**Density of states near the Fermi level and Fermi velocity in a set of crystals that contain niobium**

Below are the density of states near the Fermi level and Fermi velocity of 12 crystals that contain niobium. They were calculated with PBEsol. The program was Elk. The geometries come from an earlier relaxation with r2SCAN, a separate method.

```
crystal    structure  DOS within 0.2 eV of the Fermi level (states/eV per atom)  mean Fermi velocity (×10⁵ m/s)
TiNbMo2         Imm2                                                       0.86                           4.203
TiNbC2          R-3m                                                       0.32                           6.115
NbMo3           Cmmm                                                       0.51                           6.999
NbC          WC type                                                       0.84                           3.564
Nb2CuRu       P4/mmm                                                       0.83                           3.035
NbC        rock salt                                                       0.37                           8.023
Ta3Nb          Fm-3m                                                       1.40                           5.519
Nb2AgRu       P4/mmm                                                       0.96                           3.848
NbRu       CsCl type                                                       1.55                           3.151
Nb3Au           Cmmm                                                       0.72                           4.467
NbMoN2         P-3m1                                                       0.40                           6.024
NbGe     zinc blende                                                       1.12                           3.008
```

- In most cases, the crystal with the higher Fermi velocity has the lower density of states near the Fermi level.
- Ta3Nb and Nb2CuRu go against this tendency. The Fermi velocity of Ta3Nb is higher, at 5.519 ×10⁵ m/s against 3.035 ×10⁵ m/s. Yet its density of states near the Fermi level is higher, at 1.40 states/eV per atom against 0.83 states/eV per atom.
- 3 crystals in the table contain carbon. Their mean density of states near the Fermi level is 0.51 states/eV per atom. The mean for the other crystals is 0.93 states/eV per atom.
- Among these crystals, the density of states near the Fermi level is highest for NbRu (1.55 states/eV per atom). It is lowest for TiNbC2 (0.32 states/eV per atom).